For 10 crystals that contain bismuth, the table gives the formation energies as calculated with LDA in VASP. Mean atomic masses are taken from the formulas, not from the calculations.

```
crystal     structure  mean atomic mass (u)  formation energy (eV/atom)
Ag2BiPO6           R3                  55.2                     -1.2111
ScAlBi2O6       P-6m2                  58.6                     -2.4748
MnAlBi2O6        I4/m                  59.6                     -2.0333
BiPS4             I-4                  61.4                     -0.3110
Na2Bi2Se3S       Imm2                  91.6                     -0.7246
Sr4BiSb          I4mm                 113.5                     -0.8764
In2BBi2P        I-4m2                 114.9                      0.3626
BaMg2Bi2        P-3m1                 120.8                     -0.6737
Ag3Bi           P-6m2                 133.1                      0.2124
Bi3SbTe5Se         Cm                 146.6                     -0.2051
```

The formation energy is highest for In2BBi2P (0.3626 eV/atom) and lowest for ScAlBi2O6 (-2.4748 eV/atom). As a tendency, a higher formation energy is found together with a higher mean atomic mass. Compared with BiPS4, Sr4BiSb has the higher mean atomic mass (113.5 u against 61.4 u), yet its formation energy is lower, at -0.8764 eV/atom against -0.3110 eV/atom. Nearly equal mean atomic mass does not imply similar formation energy: Sr4BiSb and In2BBi2P have 113.5 u and 114.9 u, but -0.8764 eV/atom and 0.3626 eV/atom. The mean formation energy is -1.9064 eV/atom for the 3 crystals that contain oxygen and -0.3165 eV/atom for the others.